# Results for crystals of the NiAs type: density of states near the Fermi level and Fermi velocity

The table lists the density of states near the Fermi level and Fermi velocity of 13 crystals of the NiAs type, calculated with PBE in FLEUR. Structure relaxation was done separately, with PBEsol, before these calculations. Unlike the other columns, the mean atomic mass does not come from the calculations but from the formula.

```
crystal  DOS within 0.2 eV of the Fermi level (states/eV per atom)  mean Fermi velocity (×10⁵ m/s)  mean atomic mass (u)
CuS                                                          0.708                            4.63                    48
MoN                                                          0.466                            6.96                    55
VAs                                                          0.662                            2.18                    63
MoP                                                          0.428                            5.90                    63
AlRu                                                         0.700                            4.44                    64
AlAg                                                         0.289                            9.59                    67
MoAs                                                         0.508                            5.24                    85
CuIr                                                         1.217                            3.04                   128
CuPt                                                         0.413                            7.39                   129
CuAu                                                         0.265                            6.43                   130
ZnAu                                                         0.252                           10.83                   131
LuTe                                                         0.785                            4.06                   151
PtBi                                                         0.460                            8.96                   202
```

Where the density of states near the Fermi level is higher, the Fermi velocity is usually lower. The trend does not hold for PtBi compared with CuAu. With a density of states near the Fermi level of 0.460 states/eV per atom against 0.265 states/eV per atom, PtBi still has the higher Fermi velocity, 8.96 ×10⁵ m/s against 6.43 ×10⁵ m/s. CuS and VAs also depart from the trend. The density of states near the Fermi level of CuS is higher, 0.708 states/eV per atom compared with 0.662 states/eV per atom, but its Fermi velocity of 4.63 ×10⁵ m/s is higher than the 2.18 ×10⁵ m/s of VAs. MoN 6.96 ×10⁵ m/s, MoP 5.90 ×10⁵ m/s, MoAs 5.24 ×10⁵ m/s: with one element moving down its group, the Fermi velocity drops at every step.